**The density, bulk modulus, Young's modulus and Poisson's ratio of crystals of space group Cmc2_1**

For 16 crystals of space group Cmc2_1, we calculated the density, bulk modulus, Young's modulus and Poisson's ratio with PBEsol in the unnamed code, and the results are listed in the table.

```json
[
  {"crystal": "MnSe", "density (g/cm³)": 4.817, "bulk modulus (GPa)": 51.5, "Young's modulus (GPa)": 30.7, "Poisson's ratio": 0.4008},
  {"crystal": "MnTe", "density (g/cm³)": 5.227, "bulk modulus (GPa)": 41.3, "Young's modulus (GPa)": 24.9, "Poisson's ratio": 0.3996},
  {"crystal": "Hf2N2O", "density (g/cm³)": 6.704, "bulk modulus (GPa)": 86.5, "Young's modulus (GPa)": 59.0, "Poisson's ratio": 0.3863},
  {"crystal": "Ag2SnTe3", "density (g/cm³)": 6.121, "bulk modulus (GPa)": 44.4, "Young's modulus (GPa)": 35.0, "Poisson's ratio": 0.3689},
  {"crystal": "Ag2GeTe3", "density (g/cm³)": 6.130, "bulk modulus (GPa)": 47.5, "Young's modulus (GPa)": 39.4, "Poisson's ratio": 0.3620},
  {"crystal": "SrZnF4", "density (g/cm³)": 4.645, "bulk modulus (GPa)": 70.5, "Young's modulus (GPa)": 71.0, "Poisson's ratio": 0.3321},
  {"crystal": "Al3As2P", "density (g/cm³)": 3.293, "bulk modulus (GPa)": 77.0, "Young's modulus (GPa)": 102.3, "Poisson's ratio": 0.2786},
  {"crystal": "Ba2SnAs2", "density (g/cm³)": 5.675, "bulk modulus (GPa)": 36.2, "Young's modulus (GPa)": 48.1, "Poisson's ratio": 0.2785},
  {"crystal": "Sr2MgSb2", "density (g/cm³)": 4.456, "bulk modulus (GPa)": 33.2, "Young's modulus (GPa)": 49.3, "Poisson's ratio": 0.2525},
  {"crystal": "Ba2MgAs2", "density (g/cm³)": 4.724, "bulk modulus (GPa)": 37.7, "Young's modulus (GPa)": 56.1, "Poisson's ratio": 0.2519},
  {"crystal": "K2SeS2", "density (g/cm³)": 2.770, "bulk modulus (GPa)": 20.1, "Young's modulus (GPa)": 31.6, "Poisson's ratio": 0.2386},
  {"crystal": "YTaO4", "density (g/cm³)": 7.089, "bulk modulus (GPa)": 108.3, "Young's modulus (GPa)": 175.6, "Poisson's ratio": 0.2299},
  {"crystal": "Si2Ge3Sn", "density (g/cm³)": 4.663, "bulk modulus (GPa)": 70.7, "Young's modulus (GPa)": 114.9, "Poisson's ratio": 0.2291},
  {"crystal": "TaNbN2", "density (g/cm³)": 11.773, "bulk modulus (GPa)": 350.2, "Young's modulus (GPa)": 592.4, "Poisson's ratio": 0.2181},
  {"crystal": "MoP2", "density (g/cm³)": 6.085, "bulk modulus (GPa)": 190.7, "Young's modulus (GPa)": 329.5, "Poisson's ratio": 0.2121},
  {"crystal": "Ge2N2O", "density (g/cm³)": 4.535, "bulk modulus (GPa)": 78.2, "Young's modulus (GPa)": 143.1, "Poisson's ratio": 0.1951}
]
```

You will see that Young's modulus and bulk modulus tend to rise together: where the Young's modulus is higher, the bulk modulus is mostly higher as well. The tendency does not hold everywhere. Take Sr2MgSb2 and MnSe: Sr2MgSb2 has the higher Young's modulus, 49.3 GPa against 30.7 GPa, but its bulk modulus of 33.2 GPa is lower than the 51.5 GPa of MnSe. Here is a further case. Compare Ba2MgAs2, whose Young's modulus is 56.1 GPa, with Ag2GeTe3, whose Young's modulus is 39.4 GPa. Although Ba2MgAs2 has the higher Young's modulus, its bulk modulus of 37.7 GPa is lower than the 47.5 GPa found for Ag2GeTe3. The 3 crystals that contain nitrogen have a mean bulk modulus of 171.6 GPa. For the others the mean is 63.8 GPa. The bulk modulus runs from 20.1 GPa for K2SeS2 up to 350.2 GPa for TaNbN2.